### Maximum atomic spin moment and gap between filled and empty levels of point defects in crystals that contain nickel

Below are 9 point defects in crystals that contain nickel with their maximum atomic spin moment and gap between filled and empty levels. Each value was calculated in VASP with r2SCAN.

```
crystal     crystal structure                            defect  max. spin moment of an atom (μB)  gap between filled and empty levels (eV)
Mg4NiO5                  C2/m        Ga-doped, cell of 50 atoms                              1.52                                     0.000
BaNi2As2O8                R-3        In-doped, cell of 52 atoms                              1.66                                     0.000
ScNiSb           half-Heusler      Sb vacancy, cell of 47 atoms                              0.07                                     0.000
RbNiCl3              P6_3/mmc      Rb vacancy, cell of 29 atoms                              1.48                                     0.000
Sr2NiWO6                 I4/m        Fe-doped, cell of 40 atoms                              2.02                                     0.454
CsNiCl3              P6_3/mmc                            25% Cu                              1.58                                     0.902
MgNiO3                    R-3  H interstitial, cell of 41 atoms                              0.85                                     0.972
Na2NiO2                  Immm        Cu-doped, cell of 35 atoms                              0.58                                     0.983
MgNiO2                   R-3m  O interstitial, cell of 29 atoms                              1.64                                     2.165
```

The largest maximum atomic spin moment belongs to Fe-doped Sr2NiWO6 (2.02 μB). The smallest maximum atomic spin moment belongs to the Sb vacancy in ScNiSb (0.07 μB). Knowing the gap between filled and empty levels of a crystal here does not help predict its maximum atomic spin moment.